For 11 films with (11-20) faces we calculated the mean nearest-neighbour distance and surface energy with SevenNet-l3i5, using SevenNet, and the results are collected in the following table.

| crystal | crystal structure | film | mean nearest-neighbour distance (Å) | surface energy (J/m²) |
|---|---|---|---|---|
| MgMnMo2N4(11-20) | P-3m1 | 7.1 Å | 2.00 | 1.96 |
| ZrNbC2(11-20) | R-3m | 9.7 Å | 2.17 | 2.56 |
| BeGeAs2(11-20) | R3m | 7.6 Å | 2.29 | 0.58 |
| Ni2Pt2SiGe(11-20) | P3m1 | 7.8 Å | 2.34 | 1.36 |
| FeNi(11-20) | R-3m | 6.3 Å | 2.40 | 1.95 |
| BaSrNF(11-20) | R3m | 7.7 Å | 2.45 | 0.56 |
| Cu(11-20) | hcp | 3.8 Å | 2.46 | 1.59 |
| PtTe(11-20) | R-3m | 4.0 Å | 2.54 | 0.78 |
| KTiS2(11-20) | R-3m | 3.7 Å | 2.62 | 0.16 |
| Cs2O(11-20) | R-3m | 8.3 Å | 2.65 | 0.20 |
| In2SbP(11-20) | R-3m | 8.0 Å | 2.73 | 0.35 |

The highest surface energy belongs to ZrNbC2(11-20) (2.56 J/m²). The lowest surface energy belongs to KTiS2(11-20) (0.16 J/m²). The surface energy and the mean nearest-neighbour distance mostly move in opposite directions here. The tendency does not hold everywhere. Compare Cu(11-20) and BeGeAs2(11-20): the surface energy is 1.59 J/m² for Cu(11-20) and 0.58 J/m² for BeGeAs2(11-20), while the mean nearest-neighbour distance is 2.46 Å for Cu(11-20) and 2.29 Å for BeGeAs2(11-20), so the mean nearest-neighbour distance of Cu(11-20) is larger.